# Computed lattice parameter a and formation energy across crystals of space group P2_1/m that contain tellurium

The lattice parameter a and formation energy of 10 crystals of space group P2_1/m that contain tellurium follow, all computed in VASP 6.6.1 with PBE.

```
crystal     a (Å)  formation energy (eV/atom)
LaPTe3      5.982                      -0.709
LaAsTe3     6.036                      -0.727
BaTeCNCl    6.048                      -0.944
Fe2TeO      6.142                      -0.413
LaSbTe3     6.145                      -0.739
NbMoTe3     7.083                      -0.252
Sb2Te2S     7.299                      -0.133
Sb2Te2Se    7.364                      -0.159
CdSn2Te2Se  7.595                      -0.326
Sn3Te2      8.770                      -0.081
```

Across the table, lattice parameters a and formation energies mostly rise together. Compare BaTeCNCl with LaPTe3: the lattice parameter a of BaTeCNCl is larger at 6.048 Å (against 5.982 Å), but its formation energy of -0.944 eV/atom is lower than the -0.709 eV/atom of LaPTe3. Of the crystals listed, 3 contain lanthanum. Their mean lattice parameter a is 6.054 Å, that of the others 7.186 Å. The lattice parameter a hardly separates BaTeCNCl (6.048 Å) from Fe2TeO (6.142 Å), yet the formation energy does: -0.944 eV/atom for the first, -0.413 eV/atom for the second.